Minimum optical phonon frequency, maximum zone-centre phonon frequency without LO shift and volume per atom across crystals of space group P-42m

Calculated minimum optical phonon frequency, maximum zone-centre phonon frequency without LO shift and volume per atom for 9 crystals of space group P-42m follow. Method: MACE-MPA-0, program: MACE.

| crystal | min. optical phonon at Γ (cm⁻¹) | max. phonon at Γ, no LO shift (cm⁻¹) | volume per atom (Å³) |
|---|---|---|---|
| AlGaB2P4 | 110.78 | 471 | 15.7 |
| Al4SbAsP2 | 88.62 | 372 | 23.2 |
| Zr3HfO8 | 32.38 | 684 | 11.7 |
| InCuO | −26.18 | 592 | 17.9 |
| Hf2TiSnO8 | −45.06 | 713 | 11.0 |
| Hf2TiVO8 | −47.58 | 765 | 10.6 |
| MnAg7As4 | −50.43 | 222 | 21.2 |
| Mg7MnAs4 | −62.16 | 346 | 22.7 |
| LiInO | −218.94 | 741 | 16.8 |

The table shows maximum zone-centre phonon frequency without LO shift falling as volume per atom rises. Crystals with a larger volume per atom mostly have a lower maximum zone-centre phonon frequency without LO shift. Compare Al4SbAsP2 and MnAg7As4: volume per atom is 23.2 Å³ and 21.2 Å³, maximum zone-centre phonon frequency without LO shift is 372 cm⁻¹ and 222 cm⁻¹. So Al4SbAsP2 has the larger volume per atom but the higher maximum zone-centre phonon frequency without LO shift.

Comparing LiInO with Zr3HfO8 gives a further exception. With 16.8 Å³, the volume per atom of LiInO is larger than the 11.7 Å³ of Zr3HfO8, but the maximum zone-centre phonon frequency without LO shift of LiInO is higher: 741 cm⁻¹ versus 684 cm⁻¹. Maximum zone-centre phonon frequency without LO shift is highest for Hf2TiVO8, at 765 cm⁻¹, and lowest for MnAg7As4, at 222 cm⁻¹. For the 3 crystals that contain arsenic, the mean maximum zone-centre phonon frequency without LO shift comes to 313 cm⁻¹. The other crystals give 661 cm⁻¹. Phonon table: any negative frequency listed is an imaginary one and shows that this form of the structure is not stable. Some of these crystals exist only on paper. The calculations do not show which of them can be made.